## A table of point defects in crystals that contain germanium with distance to the site's neighbours and change in volume per atom

The table below has 10 point defects in crystals that contain germanium in it. The columns are distance to the site's neighbours and change in volume per atom. None of it is measured. It all comes from MACE-MPA-0 runs in MACE.

```
crystal     crystal structure                                           defect  mean distance to neighbours (Å)  change in volume (%)
Si13Ge3                   R3m                        C-doped, cell of 32 atoms                           2.0705                -3.405
Si2GeSn                 P-4m2                                         12.5% Al                           2.5585                 1.301
TiNbGe4                  F222                                           25% Ta                           2.8111                -0.046
Si2Ge3Sn                 P3m1                       Ga-doped, cell of 36 atoms                           2.4954                 0.539
Si2GeO6                    C2                                         12.5% Al                           1.7551                 2.814
Ti3VSi2Ge2               Pmmm  25% Al, −1.6% biaxial strain in the (001) plane                           2.7859                 0.828
HgGeN2                   P3m1                                         11.1% Li                           2.1120                -1.980
Si3GeO8                  Cmmm                       Al-doped, cell of 24 atoms                           1.8891                 1.094
Ge5Sn                    Imm2  10% As, +1.6% biaxial strain in the (100) plane                           2.6122                -0.093
SiGeSn2                  P3m1                       Ga-doped, cell of 32 atoms                           2.5890                -1.329
```

For the change in volume per atom, the two ends are Si2GeO6 with 12.5% Al at 2.814 % and C-doped Si13Ge3 at -3.405 %. Sort by the distance to the site's neighbours and look at the change in volume per atom. It jumps around. No clear relation. Here's a pair worth a look. Distance to the site's neighbours: 2.5585 Å for Si2GeSn with 12.5% Al, 2.5890 Å for Ga-doped SiGeSn2. Close. Change in volume per atom: 1.301 % and -1.329 %. Not close.